Current results on defect formation energy and maximum gap near the Fermi level for point defects in crystals that contain selenium

Below are the defect formation energy and maximum gap near the Fermi level for 11 point defects in crystals that contain selenium. I obtained every value from rev-vdW-DF2 calculations run in VASP 6.6.1.

```
crystal,crystal structure,defect,defect formation energy (eV),max. gap near the Fermi level (eV)
Bi2SeO5,Aem2,"Xe interstitial, cell of 33 atoms",3.432,2.6
Ge2SeS,Pmn2_1,"Se-on-S antisite, +2.4% biaxial strain in the (010) plane, cell of 32 atoms",0.242,1.1
W2TeSe3,P3m1,"Se-on-Te antisite (site 1 of 2), cell of 36 atoms",-0.897,0.7
W2Se3S,Pmn2_1,"Se vacancy (site 2 of 3), cell of 23 atoms",2.893,0.6
Ga2SeS,R3m,"S vacancy, cell of 27 atoms",3.159,0.6
W3MoSe8,Pmm2,"Se vacancy (site 3 of 4), cell of 23 atoms",3.091,0.6
WSeS,P3m1,"S interstitial, cell of 37 atoms",1.242,0.5
WMoSe2S2,P3m1,"Cu interstitial, cell of 25 atoms",1.200,0.5
Sb4Te2Se3S,Cm,"Te-on-Se antisite (site 1 of 3), cell of 30 atoms",0.301,0.3
ZrSeS,C2/m,"Zr interstitial, cell of 37 atoms",-1.864,0.2
MoTeSe,P-6m2,"Mo-on-Te antisite, cell of 24 atoms",3.863,0.2
```

I looked for a trend between defect formation energy and maximum gap near the Fermi level but found none that is clear in these data. The mean defect formation energy differs between the two groups, at 2.718 eV for the 3 crystals that contain molybdenum and 1.063 eV for all others. I find the highest defect formation energy for the Mo-on-Te antisite in MoTeSe, at 3.863 eV, and the lowest defect formation energy for the Zr interstitial in ZrSeS, at −1.864 eV.